### Crystals that contain niobium: density, density of states near the Fermi level, phonon-limited resistivity at 300 K and electron–phonon coupling constant

This table gives calculated values of the density, density of states near the Fermi level, phonon-limited resistivity at 300 K and electron–phonon coupling constant for 8 crystals that contain niobium. All calculations were carried out with r2SCAN in the unnamed code.

```
crystal    structure  density (g/cm³)  DOS within 0.2 eV of the Fermi level (states/eV per atom)  resistivity from phonons at 300 K (μΩ cm)  electron–phonon coupling λ
NbAl6W          Cmmm             5.96                                                      0.332                                      47.72                        0.58
TiNb2Si2      P4/mbm             6.20                                                      0.247                                      27.94                        0.16
TiNbCN        I4_1md             6.63                                                      0.330                                      24.03                        0.75
NbAlMo2       P4/mmm             8.03                                                      0.710                                      35.15                        0.66
ZrNb3N4         Pmm2             8.06                                                      0.362                                      32.49                        0.43
NbMoN2          Pmm2             8.61                                                      0.386                                      21.11                        0.55
HfTa2NbN4       Pmm2            12.95                                                      0.416                                      31.62                        0.34
NbPt3       P6_3/mmc            17.99                                                      0.578                                      41.08                        0.46
```

If the crystals are compared in pairs, the one with the higher density of states near the Fermi level usually also has the higher density. Compare NbAlMo2 with NbMoN2: NbAlMo2 has the higher density of states near the Fermi level (0.710 states/eV per atom against 0.386 states/eV per atom) but the lower density (8.03 g/cm³ against 8.61 g/cm³). Of the crystals in the table, NbAlMo2 has the highest density of states near the Fermi level (0.710 states/eV per atom) and TiNb2Si2 the lowest density of states near the Fermi level (0.247 states/eV per atom).